Summary of energy above the bulk and mean nearest-neighbour distance for single layers

The table below lists the energy above the bulk and mean nearest-neighbour distance of 19 single layers, calculated at the rVV10 level with the unnamed plane-wave code.

| crystal | energy above the bulk (J/m²) | mean nearest-neighbour distance (Å) |
|---|---|---|
| Zr3TiTe8 | 0.39 | 2.8771 |
| Zr2TiTe6 | 0.45 | 2.8689 |
| Mo2Te3S | 0.44 | 2.5993 |
| Al2InP3 | 0.91 | 2.5855 |
| TaMo3Se8 | 0.49 | 2.5762 |
| WSe2 | 0.46 | 2.5723 |
| SbSe2 | 0.46 | 2.5522 |
| FePTe3 | 0.45 | 2.5214 |
| GeSnS2 | 0.55 | 2.5119 |
| TaS2 | 0.47 | 2.4979 |
| TaWMoS6 | 0.48 | 2.4437 |
| W2MoS6 | 0.45 | 2.4354 |
| Cd2AsPSe6 | 0.35 | 2.4101 |
| MnFePBr | 0.54 | 2.3463 |
| TiS5 | 0.34 | 2.2864 |
| Fe2P2Se3S3 | 0.35 | 2.2046 |
| PdS2 | 0.48 | 2.2035 |
| AgBP2S6 | 0.29 | 2.0593 |
| Ti2PbBiO6 | 0.64 | 2.0322 |

The energy above the bulk and the mean nearest-neighbour distance do not appear to be related in any consistent way here.